### Calculated density of states near the Fermi level and density of states at the Fermi level of crystals of two elements

Listed here are 6 crystals of two elements with their density of states near the Fermi level and density of states at the Fermi level. I obtained every value from PBE calculations run in Elk 10.4.9. Structural relaxation was done separately, with PBEsol, before these runs.

```
crystal,structure,DOS within 0.2 eV of the Fermi level (states/eV per atom),DOS at the Fermi level (states/eV per atom)
Ta2C,CdI2 type,0.23,0.233
ZrN,rock salt,0.33,0.328
TiN,rock salt,0.41,0.416
ZnTe,rock salt,0.48,0.528
GaAs,NiAs type,0.42,0.407
GaAs,rock salt,0.55,0.574
```

Where the density of states near the Fermi level is higher, the density of states at the Fermi level tends to be higher too. GaAs (NiAs type) goes against this. Its density of states near the Fermi level is higher than that of TiN (0.42 states/eV per atom against 0.41 states/eV per atom), yet its density of states at the Fermi level is lower (0.407 states/eV per atom against 0.416 states/eV per atom). At the top end of density of states at the Fermi level is GaAs (rock salt) with 0.574 states/eV per atom. At the bottom end is Ta2C with 0.233 states/eV per atom.